Computed maximum zone-centre phonon frequency without LO shift, bulk modulus, mean nearest-neighbour distance and Young's modulus of crystals of space group Cm

The table lists 9 crystals of space group Cm. For each, it gives the maximum zone-centre phonon frequency without LO shift, bulk modulus, mean nearest-neighbour distance and Young's modulus. The values were calculated with MACE-MPA-0 in MACE.

```
crystal,"max. phonon at Γ, no LO shift (cm⁻¹)",bulk modulus (GPa),mean nearest-neighbour distance (Å),Young's modulus (GPa)
MgZn2CdS4,329,61,2.4009,61.91
Ti3NbCN3,637,265,2.1081,406.97
YSc2In3N6,553,159,2.2926,229.81
Al2Ga3InN6,730,163,1.9415,241.13
WSiGe,340,229,2.6127,388.65
Ga3BiSbP,328,51,2.4986,64.20
ScAl4InN6,742,157,1.9442,196.02
Al2Ga3Sb3As2,307,53,2.5504,70.28
HfTaNb5N7,587,298,2.1767,229.84
```

Maximum zone-centre phonon frequency without LO shift and mean nearest-neighbour distance tended to move in opposite directions. A higher maximum zone-centre phonon frequency without LO shift usually came with a smaller mean nearest-neighbour distance. The tendency failed for WSiGe and Ga3BiSbP. WSiGe had a higher maximum zone-centre phonon frequency without LO shift (340 cm⁻¹ against 328 cm⁻¹). But its mean nearest-neighbour distance of 2.6127 Å was larger than the 2.4986 Å of Ga3BiSbP. The largest mean nearest-neighbour distance belonged to WSiGe. It came to 2.6127 Å. The smallest belonged to Al2Ga3InN6, at 1.9415 Å.